For 10 films with (001) faces, the following table gives the electron affinity and minimum direct gap. These values come from calculations with LDA, carried out in Quantum ESPRESSO 7.5. Before these calculations, the crystal structures had been relaxed with a different method, namely PBEsol.

| crystal | crystal structure | film | electron affinity (eV) | minimum direct gap (eV) |
|---|---|---|---|---|
| CsSbO2(001) | C2/c | 9.4 Å | 2.3 | 2.35 |
| PbS(001) | rock salt | 14.8 Å | 3.9 | 0.65 |
| Cu2S(001) | – | 8 Å, Cu at the surface | 4.0 | 1.28 |
| SnTe(001) | rock salt | 9.4 Å | 4.2 | 0.17 |
| Cu4Au2S3(001) | – | 8 Å, Au at the surface | 4.2 | 0.82 |
| RbTcO4(001) | I4_1/a | 13.1 Å | 4.2 | 3.54 |
| ZnF2(001) | – | 8 Å, Zn at the surface | 4.5 | 3.56 |
| RuSe2(001) | Pa-3 | 11.9 Å | 4.8 | 0.44 |
| TiO2(001) | I4_1/amd | 12.0 Å | 5.2 | 1.77 |
| PtI2(001) | P2_1/c | 13.4 Å | 5.4 | 0.69 |

The two ends of the table in minimum direct gap are ZnF2(001), with 3.56 eV, and SnTe(001), with 0.17 eV, the former having the largest minimum direct gap and the latter the smallest minimum direct gap. Comparing the electron affinity with the minimum direct gap across the table, we find no consistent pattern connecting them.